## Work function, maximum atomic spin moment and surface energy computed for films with (100) faces

The table below lists the work function, maximum atomic spin moment and surface energy of 9 films with (100) faces, calculated with PBE in VASP 6.6.1.

| crystal | crystal structure | film | work function (eV) | max. spin moment of an atom (μB) | surface energy (J/m²) |
|---|---|---|---|---|---|
| TiTaO4(100) | I-4m2 | 7.9 Å | 3.6 | 0.58 | 0.70 |
| NbVO4(100) | P-42_1m | 7.1 Å | 5.4 | 1.87 | 0.87 |
| CsFeMoP2(100) | I-4m2 | 5.9 Å | 3.2 | 2.24 | 0.94 |
| Mn2FeGe(100) | Ama2 | 6.2 Å | 4.6 | 2.74 | 1.79 |
| FeNi3(100) | Pmmn | 6.1 Å | 5.0 | 2.94 | 1.97 |
| FeNi6(100) | C2/m | 4.1 Å | 4.7 | 2.75 | 2.17 |
| FeCo(100) | C2/m | 4.2 Å | 3.9 | 2.95 | 2.59 |
| Fe2Co5(100) | C2/m | 11.8 Å | 4.2 | 2.91 | 2.63 |
| CoIrRu(100) | Imm2 | 4.0 Å | 4.5 | 1.70 | 2.76 |

No clear trend connects the maximum atomic spin moment with the work function for these crystals. The work function ranges from 3.2 eV for CsFeMoP2(100) to 5.4 eV for NbVO4(100). The maximum atomic spin moment hardly separates FeNi3(100) (2.94 μB) from FeCo(100) (2.95 μB). The work function does: 5.0 eV against 3.9 eV.